## Calculated mean nearest-neighbour distance, formation energy and density for crystals that contain silicon

The 8 crystals that contain silicon in the table come with their mean nearest-neighbour distance, formation energy and density. These are PBEsol results from GPAW.

```json
[
  {"crystal": "Au2Si", "structure": "P6_3/mmc", "mean nearest-neighbour distance (Å)": 2.6985, "formation energy (eV/atom)": 0.16, "density (g/cm³)": 13.81},
  {"crystal": "Ni3PtSiGe3", "structure": "Pm", "mean nearest-neighbour distance (Å)": 2.3481, "formation energy (eV/atom)": -0.45, "density (g/cm³)": 9.40},
  {"crystal": "Zr2HfTiSi4", "structure": "Pm", "mean nearest-neighbour distance (Å)": 2.5549, "formation energy (eV/atom)": -0.93, "density (g/cm³)": 6.55},
  {"crystal": "SiSn", "structure": "CsCl type", "mean nearest-neighbour distance (Å)": 2.9865, "formation energy (eV/atom)": 0.38, "density (g/cm³)": 5.94},
  {"crystal": "ZrVSi2", "structure": "Pmmm", "mean nearest-neighbour distance (Å)": 2.6380, "formation energy (eV/atom)": -0.42, "density (g/cm³)": 5.46},
  {"crystal": "CoNiSi4", "structure": "C2/m", "mean nearest-neighbour distance (Å)": 2.2984, "formation energy (eV/atom)": -0.55, "density (g/cm³)": 5.00},
  {"crystal": "Si5C7", "structure": "P3m1", "mean nearest-neighbour distance (Å)": 1.7768, "formation energy (eV/atom)": 0.41, "density (g/cm³)": 3.33},
  {"crystal": "SiB4", "structure": "R-3m", "mean nearest-neighbour distance (Å)": 1.8406, "formation energy (eV/atom)": 0.24, "density (g/cm³)": 2.61}
]
```

The mean nearest-neighbour distance tends to follow the density. Higher values of one mostly come with higher values of the other. An example against the trend: Ni3PtSiGe3 has a density of 9.40 g/cm³, SiSn one of 5.94 g/cm³. The mean nearest-neighbour distance of Ni3PtSiGe3 is 2.3481 Å, which is smaller than 2.9865 Å for SiSn. The mean nearest-neighbour distance ranges from 1.7768 Å for Si5C7 to 2.9865 Å for SiSn.